The following 11 crystals of space group P-3m1 that contain oxygen were calculated with revTPSS in VASP, and the table gives their minimum direct gap and lattice parameter a.

```
crystal,minimum direct gap (eV),a (Å)
La2O3,4.0,3.940
Bi2O3,1.5,3.883
Sb2O3,0.6,3.804
LaAl2BiO6,2.5,3.642
LaYAl2O6,3.7,3.596
As2O3,1.6,3.555
LaLuAl2O6,3.8,3.518
LaScAl2O6,3.9,3.468
Mg3SO2,0.5,3.232
Mg2ZnO3,3.2,3.003
AlGaCu2O4,2.1,2.907
```

No clear dependence of the lattice parameter a on the minimum direct gap can be read from the table. No monotonic change of the minimum direct gap is found in the series As2O3 1.6 eV, Sb2O3 0.6 eV, Bi2O3 1.5 eV.